This table reports calculated band gaps for 9 crystals that contain magnesium. The calculations were made with PBE in FLEUR. The mean atomic mass in the table is not a result of the calculations but follows from the chemical formula.

| crystal | mean atomic mass (u) | band gap (eV) |
|---|---|---|
| Mg5AlIn (C2/m) | 37.62 | 0.000 |
| Mg2HfSiO6 (R3) | 35.12 | 4.853 |
| MgAl5 (C2/m) | 26.54 | 0.000 |
| MgZnCd2S4 (Pmmm) | 55.34 | 0.255 |
| Mg3ZnCdO5 (P2/m) | 33.07 | 2.055 |
| MgZnSi2N4 (P2/m) | 25.24 | 2.288 |
| Mg3ZnSe2S2 (I4/mmm) | 45.04 | 0.184 |
| MgZnS2 (P3m1) | 38.45 | 2.387 |
| MgSnO3 (R32) | 38.20 | 2.159 |

Of the crystals in the table, 3 contain oxygen. Their mean band gap is 3.022 eV, compared with 0.852 eV for the remaining ones. The mean atomic mass does not follow the band gap in any evident way here.